## Crystals that contain arsenic: calculated Poisson's ratio, longitudinal speed of sound and estimated Vickers hardness

All values of Poisson's ratio, longitudinal speed of sound and estimated Vickers hardness in the table refer to 16 crystals that contain arsenic and were computed with UPET 0.3.1 at the PET-MAD-S 1.6 level.

<table>
<tr><th>crystal</th><th>structure</th><th>Poisson's ratio</th><th>longitudinal speed of sound (km/s)</th><th>estimated Vickers hardness (GPa)</th></tr>
<tr><td>GaInAsN</td><td>R3m</td><td>0.368</td><td>4.256</td><td>3</td></tr>
<tr><td>In6Sb3As2P</td><td>Cm</td><td>0.301</td><td>3.817</td><td>3</td></tr>
<tr><td>In4SbAsP2</td><td>Pmm2</td><td>0.302</td><td>4.164</td><td>4</td></tr>
<tr><td>InAs</td><td>wurtzite</td><td>0.294</td><td>4.076</td><td>4</td></tr>
<tr><td>In5AsP4</td><td>R3m</td><td>0.305</td><td>4.535</td><td>4</td></tr>
<tr><td>In6AsP5</td><td>P3m1</td><td>0.303</td><td>4.570</td><td>4</td></tr>
<tr><td>AlGaIn2SbAs3</td><td>Amm2</td><td>0.275</td><td>4.291</td><td>4</td></tr>
<tr><td>Al3GaSb3As</td><td>Cm</td><td>0.265</td><td>4.604</td><td>5</td></tr>
<tr><td>Ga3In2SbAs4</td><td>R3m</td><td>0.269</td><td>4.193</td><td>5</td></tr>
<tr><td>Ga5Sb4As</td><td>I-4m2</td><td>0.242</td><td>4.163</td><td>5</td></tr>
<tr><td>Al2SbAs</td><td>P-4m2</td><td>0.259</td><td>5.073</td><td>5</td></tr>
<tr><td>Ga2SbAs</td><td>R3m</td><td>0.246</td><td>4.346</td><td>5</td></tr>
<tr><td>Al3InAs4</td><td>P-43m</td><td>0.267</td><td>5.108</td><td>5</td></tr>
<tr><td>Al5As3P2</td><td>R3m</td><td>0.253</td><td>6.345</td><td>6</td></tr>
<tr><td>Ga3In2As3N2</td><td>C2</td><td>0.270</td><td>5.031</td><td>7</td></tr>
<tr><td>Al2GaAsN2</td><td>Cm</td><td>0.265</td><td>7.389</td><td>12</td></tr>
</table>

Across the table, the Poisson's ratio generally runs opposite to the estimated Vickers hardness: where the estimated Vickers hardness is higher, the Poisson's ratio is usually lower. This trend does not hold for every pair, however. Of Ga3In2As3N2 and Ga5Sb4As, Ga3In2As3N2 has the higher estimated Vickers hardness (7 GPa against 5 GPa), yet its Poisson's ratio (0.270) is higher than that of Ga5Sb4As (0.242). Another case of this kind is Al2GaAsN2, whose estimated Vickers hardness of 12 GPa exceeds the 5 GPa of Ga2SbAs, yet whose Poisson's ratio of 0.265 is higher than the corresponding 0.246. The Poisson's ratio is highest for GaInAsN (0.368) and lowest for Ga5Sb4As (0.242).